# Computed volume per atom and density of selected crystals that contain silicon

Calculations with RPBE in the unnamed code provide the volume per atom and density of the 8 crystals that contain silicon compiled below. The mean atomic mass follows from the formula alone and was not calculated.

| crystal | mean atomic mass (u) | volume per atom (Å³) | density (g/cm³) |
|---|---|---|---|
| ZrSi2 (Cmcm) | 49.1 | 17.08 | 4.78 |
| TaSi2 (P6_422) | 79.0 | 14.86 | 8.83 |
| SiO2 (P3_121) | 20.0 | 14.00 | 2.38 |
| WSi2 (I4/mmm) | 80.0 | 13.84 | 9.60 |
| MoSi2 (P6_222) | 50.7 | 13.71 | 6.14 |
| OsSi (CsCl type) | 109.2 | 13.10 | 13.84 |
| NiSi (Pnma) | 43.4 | 12.47 | 5.78 |
| SiC (P6_3mc) | 20.0 | 10.66 | 3.12 |

The smallest volume per atom in the table is that of SiC (10.66 Å³), and the largest volume per atom is that of ZrSi2 (17.08 Å³). No clear relation between mean atomic mass and volume per atom is apparent in this table.